### Net spin moment per atom, surface energy and work function computed for a set of films that contain platinum

The net spin moment per atom, surface energy and work function of 11 films that contain platinum were computed at the PBEsol level with Quantum ESPRESSO 7.5. The table below collects the results.

\begin{tabular}{lrrrrr}
\hline
crystal & crystal structure & film & net moment per atom (μB) & surface energy (J/m²) & work function (eV) \\
\hline
CrPtTe2(11-20) & P-3m1 & 8.4 Å & 0.764 & 0.5 & 4.64 \\
MnPtAs(110) & half-Heusler & 10.5 Å & 1.336 & 1.3 & 4.66 \\
Mn2PdPt(110) & Pmmm & 8.9 Å & 2.216 & 1.6 & 4.71 \\
VPtSi(10-10) & P6\_3/mmc & 7.3 Å & 0.003 & 1.9 & 5.04 \\
MnAlPt(11-20) & P6\_3/mmc & 8.6 Å & 1.202 & 1.9 & 4.86 \\
Fe2CoPt(110) & Pmmm & 6.3 Å & 2.002 & 2.2 & 5.04 \\
CoNi2Pt2(010) & Imm2 & 3.6 Å & 0.896 & 2.4 & 5.08 \\
FePt(110) & P4/mmm & 11.4 Å & 1.675 & 2.6 & 5.04 \\
VPt3(100) & I4/mmm & 7.7 Å & 0.160 & 2.6 & 5.25 \\
MnFe3NiPt(110) & P4mm & 3.6 Å & 2.318 & 2.7 & 4.69 \\
Co2PtIr(100) & I-4m2 & 5.5 Å & 1.135 & 2.8 & 5.21 \\
\hline
\end{tabular}

A higher surface energy generally went together with a larger work function. One exception was MnFe3NiPt(110): its surface energy was higher than that of VPtSi(10-10) (2.7 J/m² against 1.9 J/m²), yet its work function was smaller (4.69 eV against 5.04 eV). Averaged over the 4 crystals that contain manganese, the work function was 4.73 eV. For the remaining crystals the mean was 5.04 eV.